For 17 films with (11-20) faces, the ionisation energy and mean nearest-neighbour distance were calculated with PBE, using Quantum ESPRESSO. The values are given in the table below.

```
crystal             crystal structure                    film  ionisation energy (eV)  mean nearest-neighbour distance (Å)
Na3Li3Bi2(11-20)                P-6m2                  13.0 Å                    3.63                               2.9657
ScAlN2(11-20)                    P3m1                   5.0 Å                    4.26                               1.9005
YAl2InN4(11-20)                  P3m1                   8.5 Å                    4.36                               1.9445
TiSiC2(11-20)                    P3m1                   8.0 Å                    4.40                               1.8988
SnP(11-20)                      P-3m1                   8.3 Å                    4.57                               2.4087
BaHgO2(11-20)                    R-3m                   4.2 Å                    4.61                               2.1055
AlGa3Sb2As2(11-20)               P3m1                   6.3 Å                    5.02                               2.5212
InAlN2(11-20)                     R3m                   8.3 Å                    5.10                               1.9299
BeGeAsP(11-20)                    R3m                   7.6 Å                    5.11                               2.2297
Al2In2SbP3(11-20)                   –  8 Å, Sb at the surface                    5.13                               2.4332
Al2InN3(11-20)                   P3m1                   8.1 Å                    5.14                               1.9006
BP(11-20)                    wurtzite                  14.4 Å                    5.22                               1.9333
K2NaCl3(11-20)                  P-3m1                   6.5 Å                    5.76                               2.9471
Rb2LiFeF6(11-20)                P-3m1                   6.1 Å                    5.79                               2.0850
AlN(11-20)                   wurtzite                   9.4 Å                    5.82                               1.8537
CdS(11-20)                  NiAs type                   3.8 Å                    6.33                               2.6441
Li2WGeO6(11-20)                   R-3                  10.1 Å                    6.56                               1.8458
```

The lowest ionisation energy is obtained for Na3Li3Bi2(11-20), with 3.63 eV, and the highest for Li2WGeO6(11-20), with 6.56 eV. In this set of crystals, the mean nearest-neighbour distance shows no clear dependence on the ionisation energy. K2NaCl3(11-20) and AlN(11-20) have nearly the same ionisation energy (5.76 eV and 5.82 eV), but clearly different values of the mean nearest-neighbour distance (2.9471 Å and 1.8537 Å).